The table below lists the mean nearest-neighbour distance, work function and surface energy of 9 films with (100) faces, calculated with PBEsol in Quantum ESPRESSO 7.5.

```
crystal          crystal structure    film  mean nearest-neighbour distance (Å)  work function (eV)  surface energy (J/m²)
NiSi(100)                     Pnma  10.2 Å                               2.2631                4.87                  2.425
CoSbS(100)                  Pmn2_1   7.2 Å                               2.2143                4.85                  1.274
TiTaCo2Si2(100)             Pmn2_1   5.5 Å                               2.3535                4.63                  3.075
Al2Ni(100)                    C2/m  12.6 Å                               2.4889                4.46                  1.612
InPt2As(100)                Pmn2_1   3.7 Å                               2.5155                4.39                  0.924
Cd3Os4Si3(100)                C2/m  21.0 Å                               2.5116                3.91                  1.421
LaSn2(100)                    Cmmm   6.8 Å                               3.2170                3.73                  0.990
Zr3Cu2Rh(100)                 Cmmm   4.5 Å                               2.6105                3.68                  1.708
ScTaAl2(100)                Pmn2_1   7.6 Å                               2.7305                3.52                  1.561
```

Of all the crystals in the table, NiSi(100) has the largest work function (4.87 eV) and ScTaAl2(100) has the smallest work function (3.52 eV). Crystals with a larger work function tend to have a smaller mean nearest-neighbour distance, though not without exceptions. The trend has exceptions. NiSi(100) has a larger work function than CoSbS(100) (4.87 eV against 4.85 eV), yet its mean nearest-neighbour distance, 2.2631 Å, is larger than that of CoSbS(100), 2.2143 Å.